# Point defects in crystals that contain aluminium and their calculated distance to the site's neighbours and change in volume per atom

Collected here are the distance to the site's neighbours and change in volume per atom of 14 point defects in crystals that contain aluminium. None of the values is taken from experiment, since each was obtained in an rSCAN calculation with GPAW.

| crystal | crystal structure | defect | mean distance to neighbours (Å) | change in volume (%) |
|---|---|---|---|---|
| YAlAsP | Pmm2 | 25% Si | 2.375 | −1.47 |
| AlF3 | ReO3 type | Ti-doped, cell of 32 atoms | 1.949 | −1.46 |
| Al2SbAs | P3m1 | 16.7% Zn | 2.502 | −0.56 |
| Al3AsP2 | P3m1 | Ge-doped, cell of 24 atoms | 2.417 | 0.16 |
| AlGa5P2N4 | Cm | 25% C | 2.038 | 0.81 |
| HfAl2 | cubic Laves | 25% Au | 2.622 | 0.93 |
| AlIn5N6 | P-4m2 | 16.7% C | 2.133 | 2.18 |
| Nb2AlC | P6_3/mmc | 25% Sn | 3.062 | 2.37 |
| AlInAs2 | R3m | 12.5% Sn | 2.670 | 2.99 |
| AlGa2AsP2 | P3m1 | Pb-doped, cell of 24 atoms | 2.682 | 3.58 |
| AlRu | CsCl type | 25% Nb | 2.625 | 4.69 |
| AlSb | I-4m2 | 25% Sn, −1.5% biaxial strain in the (001) plane | 2.877 | 4.86 |
| Al2Ga4AsP5 | Cm | 25% Sn | 2.578 | 4.98 |
| YScAlN3 | P3m1 | 16.7% Se | 2.749 | 10.75 |

A general tendency emerges from the data, in that a larger distance to the site's neighbours is usually found in crystals with a larger change in volume per atom. One pair that departs from this trend is Al2Ga4AsP5 with 25% Sn and Nb2AlC with 25% Sn. Although the change in volume per atom of Al2Ga4AsP5 with 25% Sn is larger (4.98 % compared with 2.37 %), its distance to the site's neighbours of 2.578 Å is smaller than the 3.062 Å found for Nb2AlC with 25% Sn.

The same kind of deviation also occurs for AlIn5N6 with 16.7% C relative to Al2SbAs with 16.7% Zn, where a larger change in volume per atom (2.18 % versus −0.56 %) is accompanied by a distance to the site's neighbours that is smaller (2.133 Å versus 2.502 Å). The calculated distance to the site's neighbours reaches its largest value for Nb2AlC with 25% Sn, namely 3.062 Å, and its smallest for Ti-doped AlF3, namely 1.949 Å.